## Minimum optical phonon frequency and elastic constant C12 of crystals that contain hafnium

This table lists minimum optical phonon frequency and elastic constant C12 for 20 crystals that contain hafnium, all calculated with PET-OMat-S in UPET.

| crystal | min. optical phonon at Γ (cm⁻¹) | C12 (GPa) |
|---|---|---|
| HfSiN2 (P4/mmm) | -392.1 | 135.4 |
| LaHfN2 (P4/mmm) | -184.2 | 138.8 |
| HfNi4Sn (F-43m) | -28.0 | 136.8 |
| Hf3Ga2W3 (R32) | 18.4 | 131.7 |
| HfCo4Mo (F-43m) | 29.8 | 130.8 |
| Zr3Hf2Ga (P-6m2) | 40.6 | 66.2 |
| HfZnCu2S4 (I-4) | 64.0 | 63.7 |
| HfCrAlC (P6_3mc) | 66.7 | 69.5 |
| KHfAsCl2 (P-6m2) | 67.5 | 53.5 |
| Hf5CN4 (R-3m) | 74.3 | 144.0 |
| HfTi3Al2C2 (P3m1) | 74.8 | 66.7 |
| Hf3Ga2 (P4/mbm) | 79.6 | 65.3 |
| Hf2TiNb2C5 (I4mm) | 97.6 | 162.7 |
| ZrHfAlNi (F-43m) | 100.7 | 104.5 |
| HfTiNb2C4 (R3m) | 107.3 | 142.1 |
| HfAlCu2 (P4mm) | 117.8 | 115.7 |
| Hf2VAlO8 (I-4) | 122.1 | 165.2 |
| LiHf2 (I4/mmm) | 123.0 | 35.6 |
| HfWB (P3m1) | 131.2 | 109.5 |
| HfTaC2 (P-6m2) | 160.1 | 232.6 |

Between elastic constant C12 and minimum optical phonon frequency there's no clear relation in this table. HfTaC2 has the highest elastic constant C12 here, 232.6 GPa. At the other end is LiHf2, with 35.6 GPa. The convention in the table is simple: imaginary frequencies are shown as negative values. One of those is enough to say the structure isn't stable in this arrangement. Calculations like these don't tell us whether all of these crystals can actually be made. Some of them exist only on paper.